Table of maximum shift of a host atom and gap between filled and empty levels for point defects in crystals that contain selenium

The table lists the maximum shift of a host atom and gap between filled and empty levels of 10 point defects in crystals that contain selenium, calculated with PBE+D3(BJ) in GPAW.

| crystal | crystal structure | defect | max. shift of a host atom (Å) | gap between filled and empty levels (eV) |
|---|---|---|---|---|
| Ga8Se7S | P1 | H interstitial, cell of 33 atoms | 0.52 | 0.000 |
| TiSnSeS3 | P3m1 | S interstitial, cell of 25 atoms | 0.33 | 0.000 |
| GaInSeS | P-6m2 | Ga-on-In antisite, cell of 32 atoms | 0.17 | 0.702 |
| W3MoSe2S6 | P3m1 | W vacancy (site 2 of 3), cell of 35 atoms | 0.12 | 0.000 |
| W3MoSe8 | Pmm2 | Se vacancy (site 3 of 4), cell of 23 atoms | 0.10 | 0.541 |
| WSe2 | P6_3/mmc | Se vacancy, −4.5% biaxial strain in the (0001) plane, cell of 23 atoms | 0.09 | 0.606 |
| MoSeS | Cm | S vacancy (site 1 of 3), cell of 26 atoms | 0.07 | 0.403 |
| WMoSe4 | P-6m2 | Mo vacancy, cell of 23 atoms | 0.07 | 0.000 |
| WMoSe2S2 | P3m1 | Se vacancy (site 3 of 4), cell of 35 atoms | 0.03 | 0.019 |
| HfSeS | P2/m | S-on-Se antisite, cell of 24 atoms | 0.02 | 0.473 |

Across the table, the maximum shift of a host atom and the gap between filled and empty levels vary without a clear connection.